## Formation energies for a set of crystals that contain tantalum

Below are 9 crystals that contain tantalum. Their formation energies were calculated using PBEsol as implemented in GPAW. Note on the columns: the mean atomic mass is taken from the formula, not calculated.

| crystal | structure | mean atomic mass (u) | formation energy (eV/atom) |
|---|---|---|---|
| TaNiH | Amm2 | 80 | -0.10 |
| Ta3Nb3Al2 | R32 | 109 | -0.15 |
| Ta3Co3SiGe2 | P-6 | 99 | -0.50 |
| TiTa2VB4 | P2/m | 63 | -0.53 |
| TiTa5C3N3 | Imm2 | 86 | -0.78 |
| Ta3CN2 | Ima2 | 97 | -1.00 |
| Hf2TaNb2CN4 | Cm | 79 | -1.35 |
| TaNbO4 | Pmmm | 56 | -2.63 |
| Ta3NbO10 | Pm | 57 | -2.73 |

In most cases a crystal with a higher mean atomic mass also has a higher formation energy. Not every pair fits. Ta3Co3SiGe2 has a mean atomic mass of 99 u and TaNiH one of 80 u, yet the formation energy of Ta3Co3SiGe2 (-0.50 eV/atom) is lower than that of TaNiH (-0.10 eV/atom).